The following entries cover 11 crystals that contain fluorine. Their density and volume per atom are calculated values, obtained with PET-OMAD-S in UPET. The column of mean atomic mass is fixed by the formula of each crystal and is not a computed result.

\begin{tabular}{lrrrr}
\hline
crystal & structure & density (g/cm³) & mean atomic mass (u) & volume per atom (Å³) \\
\hline
LiHF2 & I4/mcm & 2.486 & 11.5 & 7.7 \\
MgF2 & fluorite & 3.445 & 20.8 & 10.0 \\
Mg3CdF8 & Cmmm & 3.878 & 28.1 & 12.0 \\
NaZnF3 & cubic perovskite & 3.791 & 29.1 & 12.7 \\
CaClF & P6\_3/mmc & 2.954 & 31.5 & 17.7 \\
K2NaRhF6 & Fm-3m & 3.610 & 31.8 & 14.6 \\
Li2HfF6 & P-31m & 5.175 & 34.0 & 10.9 \\
InF3 & Pnma & 6.173 & 43.0 & 11.6 \\
SnF2 & rutile & 4.580 & 52.2 & 18.9 \\
Cs2PbF6 & Fm-3m & 4.940 & 65.2 & 21.9 \\
Cs3RbF4 & Pm-3m & 4.582 & 70.0 & 25.4 \\
\hline
\end{tabular}

Of the crystals listed, InF3 has the highest density, at 6.173 g/cm³, and LiHF2 the lowest, at 2.486 g/cm³. As a rule, though not without exceptions, the crystals whose mean atomic mass is higher also have the higher density. One exception is Cs3RbF4: its mean atomic mass of 70.0 u is higher than the 43.0 u of InF3, but its density, 4.582 g/cm³, is lower than that of InF3, 6.173 g/cm³. That Cs3RbF4 is less dense than InF3 while having heavier atoms is explained entirely by the greater room its atoms occupy, 25.4 Å³ per atom compared with 11.6 Å³. Density is mean atomic mass over volume per atom.